The following table gives calculated density, density of states near the Fermi level and mean nearest-neighbour distance for 9 crystals of space group P-3m1 that contain ruthenium. The calculations used PBE and were carried out in GPAW 26.7.0. As a rule, PBE yields slightly larger volumes than measurement, and therefore slightly lower densities.

| crystal | density (g/cm³) | DOS within 0.2 eV of the Fermi level (states/eV per atom) | mean nearest-neighbour distance (Å) |
|---|---|---|---|
| IrRu4 | 14.3 | 0.839 | 2.66 |
| RuRe | 16.6 | 0.795 | 2.67 |
| Al2Ru | 5.7 | 0.614 | 2.56 |
| MnCo2RuPb2 | 12.0 | 0.548 | 2.67 |
| MnCo2RuSn2 | 9.6 | 0.470 | 2.62 |
| MnCo2RuGe2 | 9.1 | 0.439 | 2.47 |
| NiRu2Si6 | 5.4 | 0.416 | 2.41 |
| MnCo2RuSi2 | 7.7 | 0.399 | 2.42 |
| Al6Cu2Ru | 4.3 | 0.392 | 2.51 |

The density of states near the Fermi level spans a range from 0.392 states/eV per atom for Al6Cu2Ru up to 0.839 states/eV per atom for IrRu4. In most rows, a higher density is paired with a higher density of states near the Fermi level. Treat this as a tendency, not a rule. MnCo2RuSn2 and Al2Ru go against this tendency. The density of MnCo2RuSn2 (9.6 g/cm³) is higher than that of Al2Ru (5.7 g/cm³), yet its density of states near the Fermi level (0.470 states/eV per atom) is lower than the density of states near the Fermi level of Al2Ru (0.614 states/eV per atom). A clean group trend appears in MnCo2RuSi2 0.399 states/eV per atom, MnCo2RuGe2 0.439 states/eV per atom, MnCo2RuSn2 0.470 states/eV per atom, MnCo2RuPb2 0.548 states/eV per atom: as one element moves down its group, the density of states near the Fermi level rises step by step. Splitting the table by whether the crystals contain manganese gives a mean density of states near the Fermi level of 0.464 states/eV per atom for those 4 crystals and 0.611 states/eV per atom for the rest.